For 7 crystals of space group Pmn2_1 that contain sulfur, the volume per atom, lattice parameter c, minimum direct gap and lattice parameter b were calculated with r2SCAN, using GPAW, and the results are collected in the table.

<table>
<tr><th>crystal</th><th>volume per atom (Å³)</th><th>c (Å)</th><th>minimum direct gap (eV)</th><th>b (Å)</th></tr>
<tr><td>Li2CdGeS4</td><td>21.423</td><td>6.413</td><td>2.8</td><td>6.88</td></tr>
<tr><td>AlCuS2</td><td>18.630</td><td>5.291</td><td>0.7</td><td>7.46</td></tr>
<tr><td>Cu3AsS4</td><td>18.227</td><td>6.142</td><td>0.2</td><td>6.42</td></tr>
<tr><td>CdCu2GeS4</td><td>19.885</td><td>6.303</td><td>0.8</td><td>6.55</td></tr>
<tr><td>Cd2SeS</td><td>26.955</td><td>5.988</td><td>1.2</td><td>8.49</td></tr>
<tr><td>CdAg2GeS4</td><td>23.034</td><td>6.663</td><td>1.0</td><td>7.11</td></tr>
<tr><td>GaCd2AgS4</td><td>23.536</td><td>6.639</td><td>1.5</td><td>6.93</td></tr>
</table>

Of all crystals in the table, Li2CdGeS4 has the largest minimum direct gap, at 2.8 eV, and Cu3AsS4 the smallest, at 0.2 eV. Crystals with a larger minimum direct gap tend to have a larger volume per atom as well. The tendency does not hold for Li2CdGeS4 compared with Cd2SeS. With 2.8 eV its minimum direct gap is larger than the 1.2 eV of Cd2SeS, while its volume per atom of 21.423 Å³ is smaller than 26.955 Å³. If only the 3 crystals that contain copper are taken, the mean minimum direct gap is 0.6 eV. For the crystals that remain it is 1.6 eV.